The following table contains calculated electron affinity, ionisation energy and band gap for 12 films with (100) faces. The calculations used LDA as implemented in CP2K. The structures used here had been relaxed previously with a separate method, r2SCAN.

```
crystal	crystal structure	film	electron affinity (eV)	ionisation energy (eV)	band gap (eV)
GaAlN2(100)	Pca2_1	8.2 Å	3.8	5.920	2.12
GaB2N3(100)	Imm2	8.2 Å	4.1	6.140	2.06
Cd5Se4S(100)	Immm	3.9 Å	4.3	5.731	1.44
Si3Sn(100)	P2/m	5.7 Å, H-capped	3.6	4.949	1.34
LaCuSO(100)	P4/nmm	3.9 Å	3.2	4.494	1.29
ZnCdHgTe3(100)	Imm2	6.7 Å	4.0	5.218	1.21
CdHg4Te5(100)	I-4m2	9.2 Å	4.4	5.154	0.79
AlGa4Sb5(100)	Imm2	8.8 Å	4.1	4.749	0.66
In5Sb2As3(100)	I-4m2	8.9 Å	4.2	4.729	0.55
Al2InP3(100)	Imm2	5.9 Å	5.1	5.637	0.54
In3As2P(100)	Imm2	6.4 Å	4.6	5.149	0.50
In3SbAs2(100)	I-4m2	6.6 Å	4.6	4.823	0.24
```

The band gap ranges from 0.24 eV for In3SbAs2(100) to 2.12 eV for GaAlN2(100). The electron affinity tends to fall as the band gap rises across the table. GaB2N3(100) and LaCuSO(100) are one exception. GaB2N3(100) has the larger band gap of the two, 2.06 eV compared with 1.29 eV, while its electron affinity, 4.1 eV, is larger than that of LaCuSO(100), 3.2 eV. The mean band gap is 0.46 eV for the 4 crystals that contain indium and 1.36 eV for the rest. In5Sb2As3(100) and Al2InP3(100) have nearly the same band gap (0.55 eV and 0.54 eV) but clearly different values of electron affinity (4.2 eV and 5.1 eV).